We look at 11 crystals that contain titanium. Their net spin moments per atom were calculated with WC. The code was GPAW. Geometry: relaxed with PBE before the calculations shown here. The mean atomic mass is not a calculated result. It follows from the formula.

```
crystal   structure  net moment per atom (μB)  mean atomic mass (u)
TiVO4          Imm2                      0.16                    27
TiVO4         I-4m2                      0.16                    27
NaTiS2         R-3m                      0.12                    34
TiNbO4       P2_1/c                      0.08                    34
KTiS2          R-3m                      0.22                    38
LaTiO3         P3m1                      0.20                    47
Hf2TiVO8       P2/m                      0.08                    49
TiFeCoNi       P4mm                      0.81                    55
TiCr2Ga6       C222                      0.54                    63
TiCr2Ge6       C222                      0.19                    65
TiCo4W        F-43m                      0.01                    78
```

TiFeCoNi has the largest net spin moment per atom, at 0.81 μB. TiCo4W has the smallest, at 0.01 μB. In this table, mean atomic mass and net spin moment per atom show no clear relation.